For 10 films with (100) faces that contain nitrogen we collect here the electron affinity and surface energy, obtained from calculations with PBE in CP2K 2026.2.

| crystal | crystal structure | film | electron affinity (eV) | surface energy (J/m²) |
|---|---|---|---|---|
| YSc2Al2N5(100) | C2/m | 13.8 Å | 4.80 | 2.7 |
| Al3As2N(100) | I-4m2 | 3.8 Å | 3.74 | 0.5 |
| Sc5AlN6(100) | C2/m | 14.1 Å | 2.96 | 2.6 |
| MgSiN2(100) | Pna2_1 | 8.0 Å | 2.75 | 1.9 |
| ScAlN2(100) | C2/m | 13.1 Å | 3.07 | 1.1 |
| GaIn2N3(100) | I-4m2 | 5.2 Å | 4.68 | 1.4 |
| SiGeN2O(100) | P2_1 | 9.7 Å | 4.13 | 1.6 |
| Sc5InN6(100) | C2/m | 13.7 Å | 3.57 | 1.2 |
| Al2GaInN4(100) | I-4 | 11.5 Å | 4.37 | 2.4 |
| YSc4N5(100) | C2/m | 18.8 Å | 3.57 | 2.8 |

Knowing the electron affinity of a crystal here tells us little about its surface energy, since the two do not appear to be related in any clear way. Of the crystals in the table, YSc2Al2N5(100) has the largest electron affinity, at 4.80 eV, and MgSiN2(100) the smallest, at 2.75 eV. Averaged over the 3 crystals that contain indium, the electron affinity is 4.21 eV, compared with 3.57 eV for the remaining ones.